Calculated band gaps of crystals that contain thallium

Given: the band gaps of 10 crystals that contain thallium, as calculated with PBEsol in GPAW. The structures had been relaxed beforehand with a different method, PBE. Only the mean atomic mass is taken from the formula. The calculations do not supply it.

\begin{tabular}{lrrr}
\hline
crystal & structure & band gap (eV) & mean atomic mass (u) \\
\hline
MnTlNi2 & Heusler & 0.000 & 94 \\
AlInTl4Sb6 & Cm & 0.000 & 141 \\
Tl6AgAu & R-3m & 0.000 & 191 \\
LiTlSnSb2 & P-4m2 & 0.000 & 115 \\
TlBiTe2 & R-3m & 0.325 & 167 \\
Tl2SnPbI6 & P4/mmm & 0.694 & 150 \\
TlReS4 & I4\_1/amd & 0.748 & 86 \\
Tl2SnAs2S6 & P-3 & 0.902 & 79 \\
Y3ZnTlP4 & P-43m & 0.980 & 73 \\
InTlBi2F8 & Cm & 3.248 & 74 \\
\hline
\end{tabular}

As a tendency, the mean atomic mass is lower where the band gap is larger. Tl2SnPbI6 breaks this tendency: its band gap is larger than that of MnTlNi2 (0.694 eV against 0.000 eV), yet its mean atomic mass is higher (150 u against 94 u).

These results say nothing about whether each crystal can be made. Some exist only on paper.